**Minimum direct gap, volume per atom and effective hole mass of crystals that contain scandium**

VASP 6.6.1 calculations with PBEsol gave the minimum direct gap, volume per atom and effective hole mass of the 12 crystals that contain scandium tabulated below.

```
crystal      structure  minimum direct gap (eV)  volume per atom (Å³)  hole mass (mₑ)
LaScO3             R32                     3.95                  14.1            1.43
CaSc2ZrO6       P2_1/c                     3.26                  12.6            1.14
K2ScTlBr6        Fm-3m                     2.70                  36.9            0.58
LaLuSc2O6       P4/mmm                     2.67                  12.7            0.67
ScTa2AgO7       P4/mmm                     1.65                  13.8            1.15
Sc2AlGaN4         C2/m                     1.57                  10.0            0.58
ScInN2              Pm                     1.54                  11.9            0.57
Sc3Al2BN6         Amm2                     1.28                  11.1            0.39
ScInCu2O4         P312                     1.27                  13.2            2.61
Sc2AlInN4         Cmmm                     0.83                  10.9            0.29
Sc2AlGaN4         Pmmm                     0.71                  10.2            0.28
Sc2Al2GaSb5       Imm2                     0.70                  31.2            0.34
```

Where the minimum direct gap is larger, the effective hole mass is mostly larger as well. K2ScTlBr6 and ScInCu2O4 run against the tendency. K2ScTlBr6 has the larger minimum direct gap, 2.70 eV against 1.27 eV, yet the smaller effective hole mass, 0.58 mₑ against 2.61 mₑ.